On the onset of strong absorption, band gap and mean nearest-neighbour distance of crystals that contain tellurium

Collected below are the onset of strong absorption, band gap and mean nearest-neighbour distance of 14 crystals that contain tellurium, obtained from HSE06 calculations carried out with VASP.

\begin{tabular}{lrrr}
\hline
crystal & onset of absorption above 10 per μm (eV) & band gap (eV) & mean nearest-neighbour distance (Å) \\
\hline
PbTe (NiAs type) & 1.932 & 0.420 & 3.2790 \\
CdCu2SiTe4 (Ama2) & 2.033 & 1.240 & 2.5889 \\
CdCu2SiTe4 (Aem2) & 2.097 & 1.227 & 2.5859 \\
CdCu2SiTe4 (I-4) & 2.118 & 1.404 & 2.5950 \\
CdCu2SiTe4 (I-42m) & 2.256 & 1.313 & 2.5918 \\
Ga2TeS2 (I4\_1md) & 3.412 & 3.079 & 2.3501 \\
Ga2TeSeS (Cc) & 3.453 & 2.804 & 2.3885 \\
AlGaTeSeS (Cc) & 3.552 & 2.846 & 2.3769 \\
AlGaTeS2 (Pmm2) & 3.595 & 3.202 & 2.3434 \\
AlGaTeS2 (Imm2) & 3.605 & 2.948 & 2.3438 \\
Al3GaTe2Se2S2 (P1) & 3.631 & 2.778 & 2.3730 \\
Al2TeSeS (Cc) & 3.744 & 3.452 & 2.3701 \\
Al2TeS2 (I4\_1md) & 3.835 & 3.571 & 2.3352 \\
TeO2 (P4\_12\_12) & 4.639 & 4.168 & 1.8697 \\
\hline
\end{tabular}

Crystals with a larger band gap tend to have a higher onset of strong absorption as well. A comparison of Ga2TeS2 with Al3GaTe2Se2S2 runs the other way. With 3.079 eV against 2.778 eV, the band gap of Ga2TeS2 is larger, while its onset of strong absorption, 3.412 eV against 3.631 eV, is lower. Splitting the table, one finds a mean onset of strong absorption of 2.126 eV among the 4 crystals that contain cadmium and of 3.540 eV among the others. The highest onset of strong absorption in the table, 4.639 eV, belongs to TeO2, whereas PbTe has the lowest, 1.932 eV.

Some of the crystals considered here exist only on paper. The calculations say nothing about whether each can be made.